Surface energy, work function and density of states near the Fermi level of films with (100) faces

For 12 films with (100) faces, the table gives the surface energy, work function and density of states near the Fermi level that r2SCAN calculations in the unnamed code yield.

```
crystal	crystal structure	film	surface energy (J/m²)	work function (eV)	DOS within 0.2 eV of the Fermi level (states/eV per atom)
TiAl3(100)	I4/mmm	5.8 Å	1.86	4.49	0.57
TaAl3(100)	I4/mmm	7.7 Å	2.18	4.37	0.47
ZrTiSi2(100)	P2_1/m	5.1 Å	1.87	3.71	0.63
Ti2In5(100)	P4/mbm	5.0 Å	1.24	3.94	1.32
CoCuGe2(100)	Pmn2_1	8.7 Å	1.46	4.65	0.57
CsAgF3(100)	I4/mcm	9.5 Å	0.35	6.42	0.24
VNi3(100)	I4/mmm	7.1 Å	2.98	4.80	1.15
TaW(100)	Cmmm	11.2 Å	3.72	3.99	1.02
Al4Cu3(100)	C2/m	17.4 Å	1.12	4.36	0.33
Zr2N(100)	rutile	8.1 Å	2.49	3.33	0.90
VO2(100)	Pnma	9.3 Å	0.53	5.90	0.30
TiTa2Si2(100)	P4/mbm	6.6 Å	3.02	4.28	0.96
```

Crystals with a higher surface energy mostly have a higher density of states near the Fermi level as well. TaAl3(100) runs against this tendency: its surface energy is higher than that of Ti2In5(100) (2.18 J/m² against 1.24 J/m²), yet its density of states near the Fermi level is lower (0.47 states/eV per atom against 1.32 states/eV per atom).

The lowest density of states near the Fermi level belongs to CsAgF3(100) (0.24 states/eV per atom), the highest density of states near the Fermi level to Ti2In5(100) (1.32 states/eV per atom). On average, the density of states near the Fermi level is 0.46 states/eV per atom for the 3 crystals that contain aluminium and 0.79 states/eV per atom for the rest.